### Density and volume per atom for a set of crystals of space group I4/mmm

For 16 crystals of space group I4/mmm, we calculated the density and volume per atom with PBE in VASP, and the results are collected in the table below. Mean atomic masses were taken from the formulas and are not results of the calculations.

| crystal | mean atomic mass (u) | density (g/cm³) | volume per atom (Å³) |
|---|---|---|---|
| TaAl3 | 65.5 | 6.8 | 15.945 |
| BaCu2As2 | 82.9 | 6.5 | 21.020 |
| FeRh2Sb | 95.9 | 10.5 | 15.095 |
| Zr2NbMo2C5 | 52.7 | 7.6 | 11.572 |
| Na3ScBr4F2 | 47.2 | 2.2 | 36.040 |
| Na5Br4Cl | 47.0 | 2.9 | 26.656 |
| Sc2SO2 | 30.8 | 3.6 | 14.310 |
| Mg4Cd2P2ICl5 | 49.2 | 3.5 | 23.048 |
| GeBi4 | 181.7 | 10.2 | 29.638 |
| Sc2Ga2P3N | 42.0 | 4.2 | 16.641 |
| YCo2Si2 | 52.6 | 6.0 | 14.664 |
| YPt2Si2 | 107.0 | 10.2 | 17.350 |
| Li2CN2 | 10.8 | 1.5 | 11.946 |
| Sr2FeOsO6 | 51.7 | 6.8 | 12.607 |
| Sc2MnS4Cl2 | 38.2 | 2.2 | 28.626 |
| BaFe2As2 | 79.8 | 6.6 | 20.180 |

Within this set, the density shows no evident dependence on the volume per atom. In terms of atomic quantities, the density equals the mean atomic mass over the volume per atom, and the product of this ratio, in u/Å³, with 1.6605 gives g/cm³.